Here you find 10 point defects in crystals that contain bismuth with their distance to the site's neighbours and change in volume per atom, each calculated with PBEsol in VASP.

\begin{tabular}{lrrrr}
\hline
crystal & crystal structure & defect & mean distance to neighbours (Å) & change in volume (\%) \\
\hline
Bi4TeSe & P-3m1 & 25\% Br & 3.3969 & 1.04 \\
Ca2Mg4Bi3As & P3m1 & 25\% In & 3.2344 & 2.76 \\
Bi & R-3m & 6.25\% Pb & 3.1117 & -0.75 \\
KZnBi & P4/nmm & 25\% Ga & 2.9032 & 2.63 \\
Cs2AgBiBr6 & Fm-3m & Na-doped, cell of 40 atoms & 2.8066 & 1.03 \\
Ga5BiAs4 & Imm2 & Se-doped, cell of 30 atoms & 2.5771 & 1.34 \\
CuBi & NiAs type & Si-doped, cell of 32 atoms & 2.5403 & -2.01 \\
BiVO4 & I4\_1/a & Sn-doped, cell of 24 atoms & 2.3451 & -2.71 \\
BaBiO3 & C2/m & 25\% Pb & 2.2084 & -1.11 \\
NaBiO3 & R-3 & Mg-doped, cell of 30 atoms & 2.1771 & -2.49 \\
\hline
\end{tabular}

Of all entries, Ca2Mg4Bi3As with 25% In shows the largest change in volume per atom (2.76 %) and Sn-doped BiVO4 the smallest (−2.71 %). You can see a tendency for the distance to the site's neighbours to be larger where the change in volume per atom is larger. Se-doped Ga5BiAs4 does not fit this tendency: its change in volume per atom is larger than that of Bi with 6.25% Pb (1.34 % against −0.75 %), yet its distance to the site's neighbours is smaller, 2.5771 Å against 3.1117 Å.